Computed maximum zone-centre phonon frequency without LO shift, density, mean nearest-neighbour distance and minimum optical phonon frequency in crystals that contain oxygen

The following table gives the maximum zone-centre phonon frequency without LO shift, density, mean nearest-neighbour distance and minimum optical phonon frequency of 10 crystals that contain oxygen. Every value in it was calculated with PET-OMAD-S+D3(BJ) in UPET 0.3.1.

| crystal | max. phonon at Γ, no LO shift (cm⁻¹) | density (g/cm³) | mean nearest-neighbour distance (Å) | min. optical phonon at Γ (cm⁻¹) |
|---|---|---|---|---|
| TiO2 (P3_221) | 979 | 2.287 | 1.80 | 30.5 |
| TiO2 (P4_2/mnm) | 799 | 4.353 | 1.94 | 54.8 |
| CaMoO4 (I4_1/a) | 871 | 4.461 | 1.88 | 103.0 |
| YAlO3 (P3m1) | 718 | 4.759 | 1.97 | 146.4 |
| KLaMgTeO6 (F-43m) | 810 | 5.662 | 2.13 | -209.2 |
| BaTiO3 (cubic perovskite) | 467 | 6.298 | 2.14 | -141.5 |
| Si2GePbO8 (Pm) | 880 | 6.732 | 1.84 | 120.8 |
| SbO2 (C2/c) | 754 | 6.864 | 2.00 | 79.1 |
| Ta3VO10 (Pm) | 947 | 6.871 | 1.87 | -560.1 |
| NaInW2O8 (P2) | 904 | 7.336 | 1.90 | 84.1 |

Where the maximum zone-centre phonon frequency without LO shift is higher, the mean nearest-neighbour distance is mostly smaller. Not every pair fits. For KLaMgTeO6 and YAlO3 the maximum zone-centre phonon frequency without LO shift is 810 cm⁻¹ and 718 cm⁻¹, the mean nearest-neighbour distance 2.13 Å and 1.97 Å, so KLaMgTeO6 has the larger mean nearest-neighbour distance in spite of its higher maximum zone-centre phonon frequency without LO shift. Negative numbers in the frequency column are not physical frequencies below zero. They stand for imaginary frequencies, and these indicate that the structure is unstable in this form.